For 8 films that contain tellurium, the mean nearest-neighbour distance and band gap were computed at the PBE level with the unnamed code. The values are given in the table.

| crystal | crystal structure | film | mean nearest-neighbour distance (Å) | band gap (eV) |
|---|---|---|---|---|
| AuGe2SbTe5(11-20) | P3m1 | 8.6 Å | 2.7280 | 0.370 |
| MgCd4Te4S(010) | Cm | 6.9 Å | 2.6896 | 1.666 |
| Rb2NiTe2(010) | Immm | 12.3 Å | 2.9697 | 0.000 |
| CdPbTeS(11-20) | R3m | 8.5 Å | 2.6066 | 1.806 |
| Pt3Te4Se2(010) | Cm | 4.0 Å | 2.4995 | 0.767 |
| ZnHg2TeS2(100) | Imm2 | 8.6 Å | 2.4327 | 1.147 |
| BeCdTeSe(11-20) | P3m1 | 6.2 Å | 2.3486 | 1.951 |
| GeSnTeSe(11-20) | R3m | 10.6 Å | 2.7034 | 0.535 |

In general, a larger band gap went together with a smaller mean nearest-neighbour distance, although not in every case. The tendency did not hold for MgCd4Te4S(010) compared with Pt3Te4Se2(010): with a larger band gap (1.666 eV against 0.767 eV), MgCd4Te4S(010) had a larger mean nearest-neighbour distance, 2.6896 Å against 2.4995 Å.

CdPbTeS(11-20) and ZnHg2TeS2(100) formed a further exception: the band gap of CdPbTeS(11-20) was larger (1.806 eV against 1.147 eV), whereas its mean nearest-neighbour distance was larger (2.6066 Å against 2.4327 Å). Of the crystals listed, Rb2NiTe2(010) had the largest mean nearest-neighbour distance (2.9697 Å) and BeCdTeSe(11-20) the smallest (2.3486 Å).